**Density and lattice parameter a in a set of crystals of the CdI2 type that contain tellurium**

Calculations with PBE, run in GPAW 26.7.0, provide the density and lattice parameter a of the 6 crystals of the CdI2 type that contain tellurium listed below. The mean atomic mass is not a result of the calculations but follows directly from the chemical formula.

| crystal | mean atomic mass (u) | density (g/cm³) | a (Å) |
|---|---|---|---|
| VTe2 | 102.05 | 6.162 | 3.605 |
| TiTe2 | 101.02 | 6.048 | 3.764 |
| RhTe2 | 119.37 | 8.013 | 3.958 |
| IrTe2 | 149.14 | 9.855 | 3.975 |
| PtTe2 | 150.09 | 9.715 | 4.082 |
| PdTe2 | 120.54 | 7.970 | 4.089 |

The lattice parameter a is largest for PdTe2, with 4.089 Å, and smallest for VTe2, with 3.605 Å. As a rule, those crystals whose mean atomic mass is higher also have a lattice parameter a that is larger. Not every pair follows the trend. VTe2, whose mean atomic mass is higher than that of TiTe2 (102.05 u versus 101.02 u), has a lattice parameter a of 3.605 Å, which is smaller than the 3.764 Å found for TiTe2. Calculations with PBE usually yield slightly larger volumes than measurement, and correspondingly slightly lower densities.